**Exercise: surface energy and mean nearest-neighbour distance of films that contain silicon**

Below are 8 films that contain silicon. Their surface energy and mean nearest-neighbour distance were computed at the MACE-MPA-0 level with MACE.

| crystal | crystal structure | film | surface energy (J/m²) | mean nearest-neighbour distance (Å) |
|---|---|---|---|---|
| Ba2SrSi6(010) | C2/m | 8.0 Å | 0.55 | 2.68 |
| HfSi(100) | Pnma | 6.8 Å | 2.26 | 2.53 |
| Cr2WSi6(001) | C222 | 12.8 Å | 1.75 | 2.47 |
| Ni3PdSiGe(010) | P2_1/m | 5.6 Å | 1.74 | 2.35 |
| NiIrSi2(110) | Pmm2 | 6.7 Å | 1.17 | 2.35 |
| NiPt3Si4(010) | P2_1/m | 7.1 Å | 1.49 | 2.34 |
| TaSiC2(11-20) | P6_3mc | 4.8 Å | 1.78 | 1.89 |
| Ga2SiGeO7(010) | Cm | 8.2 Å | 1.22 | 1.75 |

- For HfSi(100) the surface energy is 2.26 J/m², the highest value in the table. For Ba2SrSi6(010) it is 0.55 J/m², the lowest value.
- Now we compare the surface energy with the mean nearest-neighbour distance. In this table, no clear relation between them can be seen.
- Compare Cr2WSi6(001) and TaSiC2(11-20). Their surface energies are nearly equal, 1.75 J/m² and 1.78 J/m². Their mean nearest-neighbour distances differ clearly, 2.47 Å against 1.89 Å.